Calculated electron affinity and minimum direct gap of films with (110) faces

The table lists the calculated electron affinity and minimum direct gap of 14 films with (110) faces. All values were obtained with LDA in PySCF 2.15.1. All calculations were performed on structures previously relaxed with PBE.

| crystal | crystal structure | film | electron affinity (eV) | minimum direct gap (eV) |
|---|---|---|---|---|
| AlP(110) | zinc blende | 5.8 Å | 5.56 | 0.47 |
| Ga5Sb2As3(110) | – | 10 Å, Sb at the surface | 4.35 | 0.50 |
| InAs(110) | zinc blende | 6.6 Å | 4.54 | 0.77 |
| AlInSbAs(110) | P222_1 | 13.1 Å | 4.30 | 0.79 |
| Ga5As3P2(110) | – | 10 Å, P at the surface | 4.45 | 0.81 |
| GaAs(110) | – | 10 Å, As at the surface | 4.23 | 0.81 |
| SnSeS(110) | Imma | 5.4 Å | 5.10 | 0.84 |
| InP(110) | zinc blende | 10.5 Å | 4.55 | 0.90 |
| BSb(110) | – | 8 Å, Sb at the surface | 4.73 | 1.03 |
| AlSb(110) | zinc blende | 17.6 Å | 4.30 | 1.27 |
| CdTe(110) | zinc blende | 9.4 Å | 4.10 | 1.37 |
| BP(110) | zinc blende | 6.4 Å | 5.36 | 1.45 |
| BAs(110) | zinc blende | 10.2 Å | 4.85 | 1.57 |
| CaSe(110) | rock salt | 8.4 Å | 2.76 | 1.91 |

Of the crystals listed, CaSe(110) has the largest minimum direct gap (1.91 eV) and AlP(110) the smallest minimum direct gap (0.47 eV). For the crystals in the table, the minimum direct gap gives no clear indication of the electron affinity. The mean minimum direct gap amounts to 0.71 eV for the 3 crystals that contain gallium and to 1.12 eV for all other crystals in the table.